## Crystals that contain tin, formation energy and volume per atom

This entry lists 16 crystals that contain tin together with their formation energy and volume per atom, which I obtained from PBEsol calculations in the unnamed plane-wave code. I did not calculate the mean atomic mass. It comes from the chemical formula alone.

| crystal | structure | mean atomic mass (u) | formation energy (eV/atom) | volume per atom (Å³) |
|---|---|---|---|---|
| Cs4GeSnICl11 | Cm | 68.88 | -1.51 | 31.610 |
| GeSnTe2 | Cm | 111.63 | -0.19 | 28.486 |
| Si5Sn3 | R3m | 62.07 | 0.13 | 25.099 |
| PdSnCl6 | R-3 | 54.73 | -0.70 | 23.707 |
| Mg3SnTe2S2 | P4/mmm | 63.87 | -0.81 | 23.657 |
| Ga4Sn3Pb | I-42m | 105.28 | 0.07 | 23.203 |
| NbSn2 | Fddd | 110.11 | -0.21 | 21.918 |
| CaCu2Sn2 | I4/mmm | 80.92 | -0.30 | 20.850 |
| HfW2SnS8 | C2/m | 76.78 | -0.77 | 20.831 |
| Cu5Au3Sn8 | Pm | 116.14 | -0.13 | 19.855 |
| Ag2Au6Sn | Imm2 | 168.47 | -0.05 | 17.489 |
| Co3Ag3Sn2 | R-3m | 92.23 | 0.18 | 15.320 |
| Co2Cu2AgAuSn2 | Pmmm | 98.40 | 0.08 | 14.525 |
| Al2Cd3SnO8 | Cm | 45.56 | -1.86 | 12.242 |
| Zr3SnO8 | Pm-3m | 43.36 | -2.95 | 10.888 |
| SiGeSn2O8 | C2/m | 38.84 | -1.92 | 10.334 |

The formation energy ranges from -2.95 eV/atom for Zr3SnO8 to 0.18 eV/atom for Co3Ag3Sn2. Crystals with a higher formation energy mostly have a higher mean atomic mass as well, though not without exceptions. Compare Si5Sn3 with NbSn2: the first has the higher formation energy (0.13 eV/atom against -0.21 eV/atom) and still the lower mean atomic mass (62.07 u against 110.11 u). I get a mean formation energy of -2.24 eV/atom for the 3 crystals that contain oxygen and -0.32 eV/atom for the remaining ones.